## Computed density of states near the Fermi level and change in volume per atom of point defects in crystals that contain molybdenum

The table below lists the density of states near the Fermi level and change in volume per atom of 9 point defects in crystals that contain molybdenum. All values were calculated with r2SCAN in VASP 6.6.1.

| crystal | crystal structure | defect | DOS within 0.4 eV of the Fermi level (states/eV per atom) | change in volume (%) |
|---|---|---|---|---|
| MoN | P6_3/mmc | 25% Na | 0.179 | 4.148 |
| HfMoN2 | P-6 | 11.1% Zr | 0.187 | 0.152 |
| Nb3MoN4 | P-6m2 | 6.25% C | 0.319 | 0.179 |
| Mo3Ge | Pm-3n | 12.5% Al | 0.480 | 0.036 |
| Mo2C | Pbcn | 12.5% Si | 0.581 | 4.075 |
| NbWMo | P3m1 | 11.1% Ag | 0.603 | 0.426 |
| Mo | bcc | 6.25% Sr | 0.610 | 3.439 |
| PtMo | Pmma | 25% Au | 0.654 | 1.677 |
| ReMo3 | P4/mmm | 8.33% Ta | 0.719 | 0.765 |

At the top end, the change in volume per atom of MoN with 25% Na was 4.148 %. At the bottom end was Mo3Ge with 12.5% Al, with a change in volume per atom of 0.036 %. The change in volume per atom and the density of states near the Fermi level did not appear to be related in any clear way. With a change in volume per atom of 4.148 %, MoN with 25% Na was almost level with Mo2C with 12.5% Si, which had 4.075 %. The density of states near the Fermi level of the two, however, was 0.179 states/eV per atom and 0.581 states/eV per atom, a clear difference.